For 8 crystals of space group P-3m1 that contain bromine we have calculated the lattice parameter c and volume per atom with SevenNet-0, and the runs were done in SevenNet 0.13.0. The results are tabulated below.

```
crystal	c (Å)	volume per atom (Å³)
Ag3IBr2	10.2495	26.43
Ag3HBr2	9.8161	20.13
Ag3Br2Cl	9.9599	24.17
Ca2PbBr6	12.5558	31.89
Ag3Br2F	9.1127	21.39
CsRb2Sn3Br9	10.1562	40.42
Sc3C2Br	9.2132	15.67
Cs2RbSn3Br9	10.1813	40.69
```

There is a general tendency in the table for a larger volume per atom to go with a larger lattice parameter c, although it does not hold for every pair. CsRb2Sn3Br9 goes against this: its volume per atom is larger than that of Ag3IBr2 (40.42 Å³ against 26.43 Å³), yet its lattice parameter c is smaller (10.1562 Å against 10.2495 Å). Mean volume per atom: 23.03 Å³ for the 4 crystals that contain silver, 32.17 Å³ for all the others.